**Results for crystals of four elements: mean nearest-neighbour distance and band gap**

For 8 crystals of four elements, the mean nearest-neighbour distance and band gap were calculated with r2SCAN+D3(BJ)-ATM+SOC in the unnamed code. The values are collected in the following table.

| crystal | mean nearest-neighbour distance (Å) | band gap (eV) |
|---|---|---|
| ThLaW2B8 (Amm2) | 2.0563 | 0.00 |
| TeH4CN2 (Pnma) | 1.1910 | 2.86 |
| H4CSN2 (Pmc2_1) | 1.1415 | 3.71 |
| CdAg2GeTe4 (I-42m) | 2.6847 | 0.00 |
| CdCu2GeTe4 (I-42m) | 2.6017 | 0.00 |
| Li2ZrTeO6 (R3) | 1.9443 | 3.79 |
| H4SeCN2 (Pmc2_1) | 1.1615 | 3.22 |
| H4CN2O (Pnma) | 1.0740 | 5.79 |

For most pairs of crystals, the one with the larger band gap has the smaller mean nearest-neighbour distance. One counterexample is Li2ZrTeO6, whose band gap of 3.79 eV is larger than that of H4SeCN2 (3.22 eV). Its mean nearest-neighbour distance of 1.9443 Å is nevertheless larger than the 1.1615 Å found for H4SeCN2. Among these crystals, CdAg2GeTe4 has the largest mean nearest-neighbour distance, at 2.6847 Å, and H4CN2O the smallest, at 1.0740 Å.

These calculations leave open whether every crystal listed can be made, and several exist only on paper.